For 12 crystals that contain nitrogen, the table gives elastic constant C44 and formation energy as calculated with SevenNet-l3i5 in SevenNet 0.13.0. Mean atomic masses are taken from the formula and are not results of the calculations.

<table>
<tr><th>crystal</th><th>C44 (GPa)</th><th>formation energy (eV/atom)</th><th>mean atomic mass (u)</th></tr>
<tr><td>AlIn3N4 (P3m1)</td><td>50</td><td>−0.23</td><td>53.4</td></tr>
<tr><td>TaVN2 (P-6m2)</td><td>68</td><td>−0.97</td><td>65.0</td></tr>
<tr><td>Nb3N2 (R-3m)</td><td>73</td><td>−0.81</td><td>61.3</td></tr>
<tr><td>Sc6AsN5 (P31m)</td><td>44</td><td>−1.54</td><td>34.6</td></tr>
<tr><td>Ta2WN3 (R32)</td><td>126</td><td>−0.80</td><td>98.0</td></tr>
<tr><td>Zr3Si3N8 (R3)</td><td>62</td><td>−1.11</td><td>33.6</td></tr>
<tr><td>Y2Sc3InN6 (P3m1)</td><td>97</td><td>−1.48</td><td>42.6</td></tr>
<tr><td>ScGaN2 (P4/mmm)</td><td>128</td><td>−0.96</td><td>35.7</td></tr>
<tr><td>LaN (rock salt)</td><td>66</td><td>−1.37</td><td>76.5</td></tr>
<tr><td>Hf3NbN4 (Pm-3m)</td><td>73</td><td>−1.59</td><td>85.6</td></tr>
<tr><td>VCr2N3 (R32)</td><td>175</td><td>−0.77</td><td>32.8</td></tr>
<tr><td>ZrHfTiN3 (I4mm)</td><td>100</td><td>−1.73</td><td>59.9</td></tr>
</table>

Of the crystals in the table, VCr2N3 has the highest elastic constant C44, 175 GPa, and Sc6AsN5 the lowest elastic constant C44, 44 GPa. In this table the elastic constant C44 and the formation energy show no clear relation.